The table below covers 8 point defects in crystals that contain cobalt. The density of states near the Fermi level and maximum atomic spin moment in it were calculated with PBE, using Quantum ESPRESSO 7.5.

```
crystal,crystal structure,defect,DOS within 0.4 eV of the Fermi level (states/eV per atom),max. spin moment of an atom (μB)
Fe3CoB4,Pm,6.25% P,0.7,1.423
Ti2FeCo,P4/mmm,25% Mn,0.6,0.704
CoRh,WC type,12.5% Pd,1.2,2.020
Fe7Co,Im-3m,"Fe vacancy (next to 8 Fe), cell of 31 atoms",0.8,2.683
TiAlCo2,P4/mmm,12.5% Fe,0.6,2.866
TaCo2,cubic Laves,"Mn-doped, cell of 24 atoms",1.4,1.675
Al2CoNi,P2/m,25% Cu,0.7,0.739
Co,fcc,6.25% Ru,1.2,1.845
```

If you try to match density of states near the Fermi level against maximum atomic spin moment, nothing systematic comes out here. For maximum atomic spin moment, the two ends are TiAlCo2 with 12.5% Fe at 2.866 μB and Ti2FeCo with 25% Mn at 0.704 μB.